The table below lists the maximum atomic spin moment, gap between filled and empty levels and maximum shift of a host atom of 15 chlorine vacancies, as I calculated them with PBE in VASP.

| crystal | crystal structure | defect | max. spin moment of an atom (μB) | gap between filled and empty levels (eV) | max. shift of a host atom (Å) |
|---|---|---|---|---|---|
| CsRbCl2O6 | R3m | Cl vacancy (site 1 of 2), cell of 29 atoms | 0.334 | 1.2 | 1.35 |
| RbClO3 | R3m | Cl vacancy, cell of 34 atoms | 0.337 | 1.2 | 1.24 |
| Mg2PCl | P3m1 | Cl vacancy, cell of 35 atoms | 0.048 | 0.3 | 0.22 |
| LaCl3 | P6_3/m | Cl vacancy, cell of 23 atoms | 0.158 | 0.2 | 0.20 |
| Cs4PCl | Pmc2_1 | Cl vacancy, cell of 23 atoms | 0.022 | 0.0 | 0.19 |
| YClO | P4/nmm | Cl vacancy, cell of 23 atoms | 0.071 | 0.3 | 0.18 |
| RbNiCl3 | P6_3/mmc | Cl vacancy, cell of 29 atoms | 1.456 | 0.2 | 0.15 |
| MgCl2 | P4_2/mnm | Cl vacancy, −1% biaxial strain in the (001) plane, cell of 23 atoms | 0.045 | 0.3 | 0.11 |
| CsMgCl3 | P6_3/mmc | Cl vacancy, cell of 29 atoms | 0.047 | 0.7 | 0.10 |
| CsK3Cl4 | Pm-3m | Cl vacancy (next to 6 K), cell of 31 atoms | 0.008 | 0.1 | 0.09 |
| Na4BrCl3 | Immm | Cl vacancy (site 1 of 2), −0.75% biaxial strain in the (100) plane, cell of 31 atoms | 0.015 | 0.0 | 0.06 |
| K2NaCl3 | P-3m1 | Cl vacancy (next to 3 K and 3 Na), −1.2% biaxial strain in the (0001) plane, cell of 23 atoms | 0.011 | 0.0 | 0.06 |
| Ca6BiPCl6 | P4/mmm | Cl vacancy (site 2 of 3), cell of 27 atoms | 0.039 | 0.1 | 0.05 |
| KCl | rock salt | Cl vacancy, cell of 31 atoms | 0.010 | 0.2 | 0.03 |
| Ca3PCl3 | Pm-3m | Cl vacancy, cell of 27 atoms | 0.034 | 0.5 | 0.01 |

No crystal here has a maximum shift of a host atom above that of the Cl vacancy in CsRbCl2O6 (1.35 Å) or below that of the Cl vacancy in Ca3PCl3 (0.01 Å). As a rule, the maximum shift of a host atom and the maximum atomic spin moment rise together in this table, though not in every case. One deviation concerns the Cl vacancy in CsK3Cl4 and the Cl vacancy in Ca3PCl3: with 0.09 Å against 0.01 Å, the Cl vacancy in CsK3Cl4 has the larger maximum shift of a host atom, yet its maximum atomic spin moment, 0.008 μB, is smaller than the 0.034 μB of the Cl vacancy in Ca3PCl3. Separating out the 3 crystals that contain oxygen gives a mean maximum shift of a host atom of 0.92 Å for them and 0.11 Å for the rest.